The following table gives the Young's modulus, longitudinal speed of sound and volume per atom of 8 crystals of space group Cm that contain arsenic. Every value in it was calculated with PET-MAD-S 1.6 in UPET.

| crystal | Young's modulus (GPa) | longitudinal speed of sound (km/s) | volume per atom (Å³) |
|---|---|---|---|
| Al5InAs3P3 | 101 | 6.0 | 22.53 |
| TaNb3As2P2 | 242 | 5.9 | 16.72 |
| Al2In4As3N3 | 99 | 5.0 | 19.29 |
| Al2Ga2InAs5 | 93 | 4.9 | 23.88 |
| Ga2In3As2P3 | 90 | 4.7 | 24.39 |
| Ga5SbAs4 | 95 | 4.6 | 23.95 |
| Ga6Sb3As2P | 89 | 4.5 | 25.32 |
| GaIn2Sb2As | 65 | 3.8 | 30.59 |

As a rough rule, the higher the Young's modulus, the smaller the volume per atom, with some exceptions. Not every pair fits. For Al5InAs3P3 and Al2In4As3N3 the Young's modulus is 101 GPa and 99 GPa, the volume per atom 22.53 Å³ and 19.29 Å³, so Al5InAs3P3 has the larger volume per atom in spite of its higher Young's modulus. The 5 crystals that contain gallium have a mean volume per atom of 25.63 Å³, the others one of 19.51 Å³. The volume per atom ranges from 16.72 Å³ for TaNb3As2P2 up to 30.59 Å³ for GaIn2Sb2As.